## Computed density and minimum optical phonon frequency for crystals that contain barium

For 11 crystals that contain barium, the density and minimum optical phonon frequency were calculated with SevenNet-l3i5 using SevenNet 0.13.0, and the results are collected below.

```
crystal             density (g/cm³)  min. optical phonon at Γ (cm⁻¹)
BaZrHfPbO6 (Pmm2)              7.84                            −51.5
BaSrHf2O6 (Imm2)               7.81                             21.3
Ba2HfVO6 (P4/mmm)              7.14                           −174.8
BaNiCuAs2 (I-4m2)              6.60                            −39.6
BaCaSn2O6 (Amm2)               5.98                            −93.6
Ba3NbAlO7 (I4mm)               5.82                            −33.5
BaZrAg2Te4 (Cmm2)              5.53                            −38.6
BaSrTi2O6 (Amm2)               5.34                            −40.6
BaTiAl2O6 (P4/mmm)             5.32                           −376.9
BaMgAs (I4/mmm)                3.92                            −98.5
K3Ba (Fm-3m)                   1.46                             66.3
```

Knowing the minimum optical phonon frequency of a crystal here says little about its density. Of all entries, K3Ba has the highest minimum optical phonon frequency, at 66.3 cm⁻¹, and BaTiAl2O6 the lowest minimum optical phonon frequency, at −376.9 cm⁻¹. In this table, imaginary phonon frequencies are listed as negative values. Any negative entry therefore means that the structure is unstable in the given form.